Crystals of three elements: onset of strong absorption and minimum direct gap

Below are 18 crystals of three elements. For each, the table gives onset of strong absorption and minimum direct gap, calculated with HSE06 in VASP.

```
crystal          structure  onset of absorption above 10 per μm (eV)  minimum direct gap (eV)
LiVO3                  R-3                                      4.40                    4.191
Ba2SnO4             I4/mmm                                      5.37                    4.790
VAgO3                  R-3                                      3.36                    2.902
Sc2Ge2O7              C2/m                                      6.91                    6.412
Ca2GeO4             I4/mmm                                      6.53                    5.633
HfGeO3    cubic perovskite                                      3.63                    2.902
ZrGeO3    cubic perovskite                                      3.59                    2.847
SrTiO3    cubic perovskite                                      4.15                    3.705
CsCdF3    cubic perovskite                                      7.38                    6.513
NaCdF3    cubic perovskite                                      6.66                    6.471
Li3BiO4              I-43m                                      3.56                    2.923
VCuO3                  R-3                                      1.90                    1.803
TiGeO3    cubic perovskite                                      4.16                    3.175
InAgSe2              I-42d                                      2.57                    0.982
Li3TaO4              I-43m                                      6.82                    6.077
KNbO3                  R3m                                      4.82                    4.887
LaAlO3    cubic perovskite                                      6.82                    5.054
ScB3N4               P-43m                                      4.94                    4.850
```

Onset of strong absorption spans from 1.90 eV for VCuO3 to 7.38 eV for CsCdF3. So CsCdF3 has the highest onset of strong absorption and VCuO3 the lowest onset of strong absorption. As a rule, a larger minimum direct gap goes with a higher onset of strong absorption. Some crystals may not follow it. One exception is KNbO3 compared with Ba2SnO4. The minimum direct gap of KNbO3 is larger (4.887 eV against 4.790 eV). Its onset of strong absorption, 4.82 eV, is still lower than the 5.37 eV of Ba2SnO4. In the series TiGeO3 4.16 eV, ZrGeO3 3.59 eV, HfGeO3 3.63 eV, only one element is replaced, down the same group. The onset of strong absorption goes up at some steps and down at others. The 3 crystals that contain vanadium have a mean onset of strong absorption of 3.22 eV. The others average 5.19 eV.